The maximum zone-centre phonon frequency without LO shift and volume per atom of 10 crystals that contain sulfur have been calculated with PBE, using VASP. The results are collected in the following table.

```
crystal,structure,"max. phonon at Γ, no LO shift (cm⁻¹)",volume per atom (Å³)
Ba3Se2S,P-6m2,231,36.1
AgBS2,I-42d,625,16.3
Mg5SeS4,R3m,395,23.8
ZnHgTeS,P-4m2,251,28.0
MgCdTeS,P3m1,333,29.8
CdHgTeS,P3m1,239,31.5
CdSiCS,P3m1,616,16.0
Al5CuS8,F-43m,444,17.9
MgZn3Se2S2,P3m1,364,22.6
Hg2PbSe2S,P-3m1,168,25.1
```

For Ba3Se2S a volume per atom of 36.1 Å³ was obtained, the largest in the set, and for CdSiCS one of 16.0 Å³, the smallest. A tendency is seen for the maximum zone-centre phonon frequency without LO shift to fall as the volume per atom rises: a larger volume per atom mostly goes with a lower maximum zone-centre phonon frequency without LO shift. Against the trend, a larger volume per atom is found for MgCdTeS than for Hg2PbSe2S (29.8 Å³ and 25.1 Å³), whereas the maximum zone-centre phonon frequency without LO shift of MgCdTeS is higher: 333 cm⁻¹, compared with 168 cm⁻¹. A mean volume per atom of 29.8 Å³ is found for the 3 crystals that contain tellurium, compared with 22.5 Å³ for the rest.